### Calculated lattice parameter a, density and formation energy of crystals of space group F-43m that contain selenium

For 11 crystals of space group F-43m that contain selenium, the lattice parameter a, density and formation energy given here were calculated with r2SCAN, using the unnamed code. Unlike the other columns, the mean atomic mass is obtained from the formula alone and not from the calculations.

```json
[
  {"crystal": "Ta4GaTe4Se4", "a (Å)": 10.96, "density (g/cm³)": 8.17, "formation energy (eV/atom)": -0.6866, "mean atomic mass (u)": 124.60},
  {"crystal": "Ta4FeTe4Se4", "a (Å)": 10.94, "density (g/cm³)": 8.16, "formation energy (eV/atom)": -0.5842, "mean atomic mass (u)": 123.53},
  {"crystal": "In5AuSe8", "a (Å)": 11.39, "density (g/cm³)": 6.30, "formation energy (eV/atom)": -0.5981, "mean atomic mass (u)": 100.20},
  {"crystal": "In5AgSe8", "a (Å)": 11.41, "density (g/cm³)": 5.87, "formation energy (eV/atom)": -0.6385, "mean atomic mass (u)": 93.84},
  {"crystal": "In5CuSe8", "a (Å)": 11.27, "density (g/cm³)": 5.90, "formation energy (eV/atom)": -0.6393, "mean atomic mass (u)": 90.67},
  {"crystal": "LiIn5Se8", "a (Å)": 11.35, "density (g/cm³)": 5.51, "formation energy (eV/atom)": -0.7848, "mean atomic mass (u)": 86.63},
  {"crystal": "Ga5CuSe8", "a (Å)": 10.67, "density (g/cm³)": 5.71, "formation energy (eV/atom)": -0.5324, "mean atomic mass (u)": 74.57},
  {"crystal": "LiInCo4Se8", "a (Å)": 10.30, "density (g/cm³)": 6.01, "formation energy (eV/atom)": -0.5048, "mean atomic mass (u)": 70.66},
  {"crystal": "LiAlNi4Se8", "a (Å)": 10.22, "density (g/cm³)": 5.61, "formation energy (eV/atom)": -0.4829, "mean atomic mass (u)": 64.32},
  {"crystal": "Cu8Se3O", "a (Å)": 9.94, "density (g/cm³)": 5.16, "formation energy (eV/atom)": 0.0212, "mean atomic mass (u)": 63.44},
  {"crystal": "Al5CuSe8", "a (Å)": 10.54, "density (g/cm³)": 4.71, "formation energy (eV/atom)": -0.9066, "mean atomic mass (u)": 59.30}
]
```

A tendency can be seen for the density to be higher in those crystals whose mean atomic mass is higher. In5AgSe8 and LiInCo4Se8 illustrate that the relation is not strict: In5AgSe8 has the higher mean atomic mass of the two (93.84 u against 70.66 u), yet the lower density (5.87 g/cm³ against 6.01 g/cm³). For any crystal, the density is the mean atomic mass over the volume per atom. When these are given in u and Å³, a factor of 1.6605 converts the result to g/cm³. The density ranges from 4.71 g/cm³ for Al5CuSe8 to 8.17 g/cm³ for Ta4GaTe4Se4. In the series In5CuSe8 5.90 g/cm³, In5AgSe8 5.87 g/cm³, In5AuSe8 6.30 g/cm³, in which one element is replaced by the next member of its group, the density does not change in one direction throughout. A mean density of 5.37 g/cm³ is found for the 4 entries that contain copper, compared with 6.52 g/cm³ for the rest of the table.